Summary of calculated Poisson's ratio, lattice parameter a and Debye temperature in crystals of space group Pmm2 that contain palladium

Here we summarize EAM calculations in LAMMPS of the Poisson's ratio, lattice parameter a and Debye temperature for 11 crystals of space group Pmm2 that contain palladium.

```
crystal      Poisson's ratio  a (Å)  elastic Debye temperature (K)
NiPd2Pt                0.378   2.70                            286
CoNiPd2                0.368   2.67                            312
FeCo2Pd                0.370   2.61                            325
Fe4Ni2PdPt             0.361   3.64                            302
Co3Ni2Pd3              0.356   2.64                            332
Co2Ni3Pd2Pt            0.357   3.63                            321
Fe3NiPdPt              0.368   2.62                            287
FeNiPdPt               0.361   3.73                            290
Fe3Co4Pd4Pt            0.361   3.76                            324
Fe3CoNi5Pd3            0.346   3.68                            340
Fe2PdPt                0.393   3.81                            250
```

The Debye temperature and the Poisson's ratio tend to move in opposite directions, so a higher Debye temperature usually comes with a lower Poisson's ratio. Compare FeCo2Pd and Fe4Ni2PdPt. The Debye temperature is higher for FeCo2Pd (325 K against 302 K), but the Poisson's ratio of FeCo2Pd is higher (0.370 against 0.361), contrary to the trend. Of all the crystals listed, Fe2PdPt has the highest Poisson's ratio (0.393) and Fe3CoNi5Pd3 the lowest (0.346).